The band gaps of crystals of space group P-62m

Using SIESTA 5.4.2 and PBE, we obtained the band gaps of 7 crystals of space group P-62m, listed in the table that follows. The crystal structures had been relaxed with r2SCAN before these calculations. The mean atomic mass needs no calculation beyond the formula of each crystal.

```
crystal    band gap (eV)  mean atomic mass (u)
Cs5NaSe3           1.236                102.72
ZrWSi              0.000                101.05
Rb5NaSe3           1.080                 76.36
V10Si3Pb3          0.000                 75.95
Li5AgTe3           0.256                 58.37
V10Si3Ge3          0.000                 50.72
K5NaSe3            1.171                 50.60
```

In this table, the mean atomic mass shows no clear dependence on the band gap. Along K5NaSe3 1.171 eV, Rb5NaSe3 1.080 eV, Cs5NaSe3 1.236 eV, in which one element moves down its group, the band gap goes up at some steps and down at others. The 3 crystals that contain selenium have a mean band gap of 1.162 eV, compared with 0.064 eV for the rest.